Listed here are 13 crystals that contain oxygen together with their minimum direct gap and effective hole mass, each obtained from a PBEsol calculation in VASP. Before these calculations, the structures were relaxed with r2SCAN.

| crystal | structure | minimum direct gap (eV) | hole mass (mₑ) |
|---|---|---|---|
| ZrSnO3 | P4mm | 2.066 | 0.52 |
| LuInO3 | R-3c | 1.349 | 0.70 |
| ScInO3 | R-3c | 1.925 | 0.75 |
| Ba4CaSn5O15 | P4/mmm | 1.482 | 1.19 |
| Sr3Sn2O7 | I4/mmm | 2.701 | 1.26 |
| Ba3AlPO7 | P6_3mc | 3.373 | 1.35 |
| Sr3Hf2O7 | I4/mmm | 3.784 | 1.36 |
| Ba3GaPO7 | P6_3mc | 3.293 | 1.58 |
| CaZrO3 | P4mm | 3.744 | 1.61 |
| HfGeO4 | Cmmm | 1.598 | 1.64 |
| AlInO3 | R-3c | 2.133 | 2.00 |
| AgTcO4 | I4_1/a | 1.643 | 2.05 |
| Ti2ZnGeO6 | R3 | 1.792 | 6.69 |

In this table, the effective hole mass and the minimum direct gap show no clear relation to each other. The effective hole mass ranges from 0.52 mₑ for ZrSnO3 to 6.69 mₑ for Ti2ZnGeO6. These results do not establish that every crystal listed can be made. Some of them are known only from calculations.